Calculated maximum atomic spin moment, volume per atom and density of crystals that contain rhodium

Using PBEsol in VASP, we calculate the maximum atomic spin moment, volume per atom and density for each of 12 crystals that contain rhodium. The table shows the values.

<table>
<tr><th>crystal</th><th>structure</th><th>max. spin moment of an atom (μB)</th><th>volume per atom (Å³)</th><th>density (g/cm³)</th></tr>
<tr><td>SmInRh2Bi</td><td>I4mm</td><td>5.502</td><td>22.26</td><td>10.146</td></tr>
<tr><td>Co7Rh3</td><td>P3m1</td><td>1.745</td><td>11.52</td><td>10.393</td></tr>
<tr><td>MnFeRh2</td><td>P4/mmm</td><td>3.272</td><td>12.98</td><td>10.122</td></tr>
<tr><td>Ti4CoNiRh2</td><td>P4/mmm</td><td>0.887</td><td>13.74</td><td>7.778</td></tr>
<tr><td>Eu2Rh4Si3As</td><td>Amm2</td><td>6.446</td><td>16.79</td><td>8.651</td></tr>
<tr><td>Co4Rh</td><td>I4/m</td><td>1.703</td><td>11.19</td><td>10.054</td></tr>
<tr><td>EuRh2Si2</td><td>I4/mmm</td><td>6.422</td><td>16.57</td><td>8.296</td></tr>
<tr><td>NdRh3B</td><td>Pm-3m</td><td>2.767</td><td>14.63</td><td>10.524</td></tr>
<tr><td>Fe3RhN</td><td>Pm-3m</td><td>2.379</td><td>10.76</td><td>8.777</td></tr>
<tr><td>Co6Rh</td><td>Cmcm</td><td>1.762</td><td>11.63</td><td>9.313</td></tr>
<tr><td>Co4Rh</td><td>Immm</td><td>1.684</td><td>11.16</td><td>10.077</td></tr>
<tr><td>BaSrRhO4</td><td>I4mm</td><td>0.252</td><td>14.25</td><td>6.522</td></tr>
</table>

In this table, density and maximum atomic spin moment show no clear relation. The density of SmInRh2Bi is 10.146 g/cm³ and that of Co4Rh (I4/m) is 10.054 g/cm³, almost the same, yet the maximum atomic spin moment differs clearly, 5.502 μB against 1.703 μB.